The following table contains calculated volume per atom and density for 9 crystals that contain lead. The calculations were done with rev-vdW-DF2 in CP2K 2026.2. Unlike the other columns, the mean atomic mass was not calculated but obtained from the formula.

```
crystal     structure  mean atomic mass (u)  volume per atom (Å³)  density (g/cm³)
HfSnPb2O6        P4mm                  80.8                 14.27            9.400
Si4Ge2PbC3        R3m                  50.1                 15.59            5.335
PbF2             Pnma                  81.7                 16.62            8.167
HfPbCO           P3m1                 103.4                 18.52            9.271
CdPbS2           C2/m                  95.9                 24.06            6.622
Ca3PbS4         Pm-3m                  57.0                 24.24            3.903
PbSnS2         P4/mmm                  97.5                 26.70            6.064
LaSnPb2        P4/mmm                 168.0                 30.60            9.116
SnPbI2Br2          Pm                 123.3                 39.32            5.205
```

The mean atomic mass and the volume per atom mostly rise together in this table: a higher mean atomic mass usually goes with a larger volume per atom. The tendency does not hold for PbF2 and Ca3PbS4. The mean atomic mass of PbF2 is higher (81.7 u, against 57.0 u for Ca3PbS4). Its volume per atom is smaller (16.62 Å³, against 24.24 Å³). The 4 crystals that contain tin have a mean volume per atom of 27.72 Å³, compared with 19.81 Å³ for the others.